**Crystals of four elements: calculated longitudinal speed of sound and Young's modulus**

Calculated values of the longitudinal speed of sound and Young's modulus are presented for 20 crystals of four elements. The calculations were carried out with SevenNet at the SevenNet-0+D3(BJ) level.

\begin{tabular}{lrr}
\hline
crystal & longitudinal speed of sound (km/s) & Young's modulus (GPa) \\
\hline
NaLiMn2O4 (Pmm2) & 6.0 & 100.96 \\
Ba2LaNbO6 (C2/m) & 5.3 & 105.55 \\
AlGaIn2O6 (R-3) & 6.2 & 197.13 \\
Li3PSeS3 (Cm) & 3.9 & 16.71 \\
Al4GaSb2P3 (R3m) & 5.1 & 59.89 \\
AlGaInP3 (Cm) & 5.6 & 78.95 \\
In2Sb2Te5Se (R3m) & 2.7 & 20.34 \\
Li2HgGeO4 (C222\_1) & 4.1 & 59.20 \\
Sb2As2Te5Se (R3m) & 3.0 & 27.02 \\
Mg4Si3GeN8 (P1) & 9.1 & 227.49 \\
Cd4Si3GeN8 (P1) & 6.7 & 193.94 \\
NaScTi2O6 (Fm-3m) & 9.2 & 246.93 \\
In4Cu3AgS8 (C2) & 4.1 & 39.38 \\
Mg2ZrTi3O10 (Cm) & 7.8 & 158.19 \\
KLaSn2O6 (Amm2) & 6.2 & 192.79 \\
AlGa3B2P6 (Pm) & 6.2 & 91.63 \\
Rb2KNb3O9 (P3m1) & 5.4 & 75.62 \\
Rb3KNi2O4 (Amm2) & 3.5 & 31.88 \\
RbK3Ni2O4 (Amm2) & 3.9 & 35.78 \\
ZnGa2Se2S2 (Cmm2) & 4.1 & 59.45 \\
\hline
\end{tabular}

A higher Young's modulus is, for the most part, accompanied by a higher longitudinal speed of sound. AlGaIn2O6 and Mg2ZrTi3O10 run counter to this tendency. The Young's modulus of AlGaIn2O6 (197.13 GPa) exceeds that of Mg2ZrTi3O10 (158.19 GPa), whereas the longitudinal speed of sound of AlGaIn2O6 (6.2 km/s) is lower than that of Mg2ZrTi3O10 (7.8 km/s).

The tendency is broken too by Ba2LaNbO6 relative to AlGaInP3: despite the higher Young's modulus of Ba2LaNbO6 (105.55 GPa, against 78.95 GPa for AlGaInP3), the longitudinal speed of sound of Ba2LaNbO6 (5.3 km/s) is lower than that of AlGaInP3 (5.6 km/s). The Young's modulus is highest for NaScTi2O6, at 246.93 GPa, and lowest for Li3PSeS3, at 16.71 GPa. A mean Young's modulus of 30.88 GPa is obtained for the 4 crystals that contain selenium, as opposed to 118.46 GPa for the rest of the set.